For 10 point defects in crystals that contain barium, the gap between filled and empty levels and maximum shift of a host atom were calculated with r2SCAN+rVV10, using the unnamed code, and are collected in the following table.

```
crystal,crystal structure,defect,gap between filled and empty levels (eV),max. shift of a host atom (Å)
BaS2,C2/c,"Ba vacancy, cell of 23 atoms",0.0,0.121
BaAlGeF,P4/nmm,"Ba interstitial, cell of 33 atoms",0.0,1.800
Ba3Nb2ZnO9,P-3m1,"O vacancy (next to 1 Nb and 1 Zn), cell of 29 atoms",1.0,0.592
Ba2HfTiO6,Fm-3m,"Hf-on-Ti antisite, cell of 40 atoms",3.0,0.060
Ba3SrMo4O16,P1,"O vacancy (site 2 of 16), cell of 23 atoms",1.6,0.269
BaAg2O2,I4_1/amd,"Ag vacancy, cell of 29 atoms",0.0,0.197
BaTi2PbO6,Imm2,"O vacancy (site 3 of 3), cell of 29 atoms",0.3,0.129
BaO2,Pnma,"O vacancy (site 1 of 2), cell of 23 atoms",3.9,1.106
BaSnP2O8,C2/m,"O interstitial, cell of 37 atoms",4.8,1.043
Ba2ZrTiO6,P4mm,"Li interstitial, cell of 31 atoms",0.0,0.392
```

In this table, the gap between filled and empty levels does not follow the maximum shift of a host atom in any clear way.